# Point defects in crystals that contain arsenic and their change in volume per atom and distance to the site's neighbours

For 14 point defects in crystals that contain arsenic we ran PBE calculations in GPAW. The table shows the resulting change in volume per atom and distance to the site's neighbours.

```
crystal,crystal structure,defect,change in volume (%),mean distance to neighbours (Å)
Ga3BiAs2,Cm,"Zn-doped, cell of 24 atoms",-0.7,2.572
AlGa7As8,Cm,6.25% Ge,0.2,2.473
Al2In2SbAs2P,Pm,25% Si,-0.4,2.561
AlGaInAs3,Cm,"Ge-doped, cell of 24 atoms",1.5,2.560
TaNb2AsP2,Cm,"S-doped, cell of 36 atoms",-0.2,2.561
AlGa5As6,R3,"S-doped, cell of 24 atoms",0.1,2.502
Al2Ga2BiAs3,Pm,"S-doped, cell of 32 atoms",0.4,2.567
GaInSbAs,Pmm2,25% Ge,1.3,2.660
Ta2Nb2AsP3,C2,12.5% Hf,0.8,2.610
In2AsP,P2_13,25% Te,5.9,2.969
InAs,zinc blende,6.25% Mg,-0.5,2.624
Nb4AsP3,C2,12.5% Hf,1.7,2.621
AlGa2As3,P3m1,"Fe-doped, cell of 36 atoms",-0.5,2.411
Al2GaBAs4,Pm,"Si-doped, cell of 32 atoms",2.7,2.481
```

The largest distance to the site's neighbours in the table belongs to In2AsP with 25% Te (2.969 Å). The smallest distance to the site's neighbours belongs to Fe-doped AlGa2As3 (2.411 Å). We do not see any clear link between change in volume per atom and distance to the site's neighbours for these crystals.